### Density and maximum atomic spin moment of crystals of four elements, calculated values

I calculated the density and maximum atomic spin moment of 12 crystals of four elements with PBEsol in VASP. The results are in the table.

\begin{tabular}{lrrr}
\hline
crystal & structure & density (g/cm³) & max. spin moment of an atom (μB) \\
\hline
Na2MnNiO4 & I-4m2 & 4.74 & 3.3 \\
La2TiVS6 & Fm-3m & 4.81 & 1.2 \\
Ba2Mn2As2O & P6\_3/mmc & 5.58 & 4.1 \\
Ca2RuBiO6 & Fm-3m & 5.69 & 2.0 \\
Sr2NiSeO6 & I4/m & 5.95 & 1.5 \\
CrFeCo6Si8 & R3 & 6.60 & 0.5 \\
TiCr2MoN4 & P2/m & 7.00 & 2.3 \\
AlFe3Co2Ni2 & I4mm & 8.03 & 2.7 \\
TiIn2Co5N2 & I4/mmm & 8.66 & 1.0 \\
Co2Pt2SnSb & R3m & 11.38 & 1.7 \\
TiCo3Pt3Mo & P-4m2 & 14.33 & 0.8 \\
MnFeCo2Pt4 & Pmm2 & 15.77 & 3.5 \\
\hline
\end{tabular}

I see no clear link between the maximum atomic spin moment and the density here. Ba2Mn2As2O has the largest maximum atomic spin moment in the table (4.1 μB). The smallest maximum atomic spin moment belongs to CrFeCo6Si8 (0.5 μB). Calculations of this kind do not show whether all of these crystals can be made, and some of them exist only on paper.